Values of elastic constant C13, elastic constant C33, estimated Vickers hardness and elastic constant C12 for crystals of space group P3m1

The table below holds the elastic constant C13, elastic constant C33, estimated Vickers hardness and elastic constant C12 of 13 crystals of space group P3m1. All values were calculated with SevenNet-l3i5+D3(BJ) in SevenNet.

| crystal | C13 (GPa) | C33 (GPa) | estimated Vickers hardness (GPa) | C12 (GPa) |
|---|---|---|---|---|
| AlIn2N3 | 82 | 279 | 8.9 | 102 |
| Al4As3P | 47 | 142 | 4.8 | 64 |
| GaInP2 | 38 | 136 | 4.9 | 39 |
| AlIn2P3 | 35 | 129 | 5.1 | 37 |
| GaInAs2 | 35 | 96 | 3.7 | 38 |
| GaAlAs2 | 40 | 132 | 4.2 | 52 |
| GaAlN2 | 98 | 364 | 15.7 | 138 |
| Al4SbAs3 | 42 | 115 | 4.0 | 47 |
| GaInN2 | 86 | 281 | 9.6 | 112 |
| GaInSb2 | 28 | 65 | 2.0 | 31 |
| AlIn2Sb3 | 32 | 67 | 2.0 | 36 |
| AlIn2As3 | 39 | 102 | 3.6 | 43 |
| GaAlP2 | 49 | 176 | 6.1 | 63 |

- For the 3 crystals that contain nitrogen, the estimated Vickers hardness averages 11.4 GPa. The remaining crystals average 4.0 GPa.
- A higher estimated Vickers hardness mostly goes with a higher elastic constant C33.
- An exception is AlIn2P3: its estimated Vickers hardness is higher than that of Al4As3P (5.1 GPa against 4.8 GPa), yet its elastic constant C33 is lower (129 GPa against 142 GPa).